## Crystals of space group Pm that contain sulfur: effective hole mass, density and formation energy

Listed below are 8 crystals of space group Pm that contain sulfur, each with its effective hole mass, density and formation energy, all calculated with r2SCAN+rVV10 as implemented in the unnamed plane-wave code.

```json
[
  {"crystal": "Pb4SO3", "hole mass (mₑ)": 2.60, "density (g/cm³)": 8.546, "formation energy (eV/atom)": -0.98},
  {"crystal": "Y2Bi2Te3S3", "hole mass (mₑ)": 0.53, "density (g/cm³)": 5.918, "formation energy (eV/atom)": -1.15},
  {"crystal": "Al2Bi2Te3S3", "hole mass (mₑ)": 0.47, "density (g/cm³)": 5.880, "formation energy (eV/atom)": -0.51},
  {"crystal": "GaIn3Se3S", "hole mass (mₑ)": 0.26, "density (g/cm³)": 5.191, "formation energy (eV/atom)": -0.67},
  {"crystal": "Ge4TeSeSO", "hole mass (mₑ)": 0.42, "density (g/cm³)": 5.006, "formation energy (eV/atom)": -0.33},
  {"crystal": "Ge4TeSeS2", "hole mass (mₑ)": 0.33, "density (g/cm³)": 4.925, "formation energy (eV/atom)": -0.20},
  {"crystal": "Ge4SeS3", "hole mass (mₑ)": 1.27, "density (g/cm³)": 4.448, "formation energy (eV/atom)": -0.30},
  {"crystal": "Al4Si4Te3S", "hole mass (mₑ)": 0.45, "density (g/cm³)": 3.394, "formation energy (eV/atom)": -0.39}
]
```

The density is highest for Pb4SO3, at 8.546 g/cm³, and lowest for Al4Si4Te3S, at 3.394 g/cm³. As a rule, though with some exceptions, the crystals with a higher formation energy are those with a lower density. Ge4TeSeS2 departs from this tendency. Its formation energy is higher than that of Al4Si4Te3S (-0.20 eV/atom against -0.39 eV/atom), yet its density is higher (4.925 g/cm³ against 3.394 g/cm³).